Mean nearest-neighbour distance and ionisation energy across films with (110) faces

The values in this table are mean nearest-neighbour distance and ionisation energy for 10 films with (110) faces, calculated in VASP 6.6.1 at the r2SCAN level.

| crystal | crystal structure | film | mean nearest-neighbour distance (Å) | ionisation energy (eV) |
|---|---|---|---|---|
| YPtBi(110) | half-Heusler | 11.9 Å | 2.8245 | 3.661 |
| VCoSi(110) | half-Heusler | 9.5 Å | 2.2675 | 4.453 |
| PbTe(110) | rock salt | 6.8 Å | 3.1891 | 4.527 |
| GaN(110) | rock salt | 10.5 Å | 2.0419 | 4.883 |
| Ba2YTaO6(110) | Fm-3m | 6.0 Å | 2.1110 | 5.165 |
| AlN(110) | zinc blende | 15.5 Å | 1.8607 | 5.838 |
| Ga2InP3(110) | Cmc2_1 | 3.9 Å | 2.3176 | 5.914 |
| MgTe(110) | zinc blende | 9.2 Å | 2.7397 | 6.143 |
| SnS2(110) | I-42d | 9.7 Å | 2.3520 | 6.779 |
| Na3BrCl2(110) | I4/mmm | 8.6 Å | 2.7868 | 6.844 |

Of all the entries, PbTe(110) comes out with the largest mean nearest-neighbour distance (3.1891 Å) and AlN(110) with the smallest (1.8607 Å). Comparing the mean nearest-neighbour distance with the ionisation energy across the table, no obvious trend shows up. YPtBi(110) and Na3BrCl2(110) have nearly the same mean nearest-neighbour distance (2.8245 Å and 2.7868 Å), but their ionisation energies differ clearly, at 3.661 eV and 6.844 eV.